Below, the table shows the maximum gap near the Fermi level and maximum atomic spin moment of 6 lithium-doped crystals that contain nitrogen, as we calculate them with r2SCAN in VASP.

```
crystal   crystal structure                      defect  max. gap near the Fermi level (eV)  max. spin moment of an atom (μB)
Mg2AlIN2              I-4m2  Li-doped, cell of 30 atoms                                 2.5                               0.1
ZnSiN2                I-42d  Li-doped, cell of 32 atoms                                 3.8                               0.1
GaN             zinc blende  Li-doped, cell of 32 atoms                                 2.0                               0.2
AlN             zinc blende  Li-doped, cell of 54 atoms                                 3.1                               0.3
Si3N4                P6_3/m  Li-doped, cell of 42 atoms                                 4.1                               0.5
Ge3N4                P6_3/m  Li-doped, cell of 42 atoms                                 1.4                               0.6
```

The largest maximum gap near the Fermi level we find is that of Li-doped Si3N4, 4.1 eV, and the smallest maximum gap near the Fermi level is that of Li-doped Ge3N4, 1.4 eV. In this table, the maximum atomic spin moment and the maximum gap near the Fermi level show no clear relation.